For 14 crystals of space group I4/mmm that contain copper, the mean nearest-neighbour distance and elastic constant C11 given here were computed with PET-OMat-S, using UPET 0.3.1.

| crystal | mean nearest-neighbour distance (Å) | C11 (GPa) |
|---|---|---|
| BaCu2S2 | 2.5792 | 131.43 |
| Sm2CuS4 | 2.5148 | 159.44 |
| MnNi2Cu2 | 2.5010 | 194.23 |
| NiCu2Ag | 2.6200 | 168.34 |
| CaCu2S2 | 2.5278 | 143.92 |
| Co2NiCu | 2.4601 | 233.81 |
| TaAl2Cu | 2.7206 | 142.36 |
| SrCu2S2 | 2.5505 | 144.06 |
| VCu8 | 2.5598 | 209.69 |
| In4Cu3 | 2.7857 | 79.29 |
| Cu4Ag3 | 2.6104 | 135.17 |
| CuSn4 | 3.0223 | 75.31 |
| In5Cu2 | 2.9426 | 66.94 |
| InCuAg2 | 2.8568 | 94.18 |

On the whole, the mean nearest-neighbour distance runs against the elastic constant C11. Where the elastic constant C11 is higher, the mean nearest-neighbour distance is usually smaller. Not every pair follows it, however. For NiCu2Ag the elastic constant C11 is 168.34 GPa and for CaCu2S2 it is 143.92 GPa, so NiCu2Ag has the higher elastic constant C11, but its mean nearest-neighbour distance of 2.6200 Å is larger than the 2.5278 Å found for CaCu2S2.

VCu8 is also an exception when set beside Sm2CuS4, because its elastic constant C11 of 209.69 GPa is higher than the 159.44 GPa of Sm2CuS4 while its mean nearest-neighbour distance of 2.5598 Å is larger than the 2.5148 Å of Sm2CuS4. A mean elastic constant C11 of 80.14 GPa is found for the 3 crystals that contain indium, compared with 157.98 GPa for all other entries.